Iodine vacancies: maximum shift of a host atom and outward shift of the neighbours

The table below lists the maximum shift of a host atom and outward shift of the neighbours of 6 iodine vacancies, calculated with PET-OMat-S in UPET 0.3.1.

```
crystal   crystal structure                                                                 defect  max. shift of a host atom (Å)  mean outward shift of neighbours (Å)
Li2HgI4               P-42m                                            I vacancy, cell of 27 atoms                          0.688                                 0.535
AgI                   I-4m2     I vacancy, +3% biaxial strain in the (001) plane, cell of 31 atoms                          0.721                                 0.721
LaCI                      –                                     I vacancy, sheet, cell of 23 atoms                          0.179                                 0.149
LiI                wurtzite  I vacancy, −1.2% biaxial strain in the (0001) plane, cell of 35 atoms                          0.462                                 0.425
LiPbIO                 C2/m                                            I vacancy, cell of 23 atoms                          0.644                                 0.368
Mg2AlIN2              I-4m2                                            I vacancy, cell of 29 atoms                          0.343                                -0.176
```

On the whole, crystals with a larger outward shift of the neighbours also tend to have a larger maximum shift of a host atom, although the trend is not without exceptions. The I vacancy in LaCI is one case that doesn't fit. Its outward shift of the neighbours of 0.149 Å is larger than the -0.176 Å of the I vacancy in Mg2AlIN2. Its maximum shift of a host atom of 0.179 Å is smaller than the 0.343 Å of the I vacancy in Mg2AlIN2.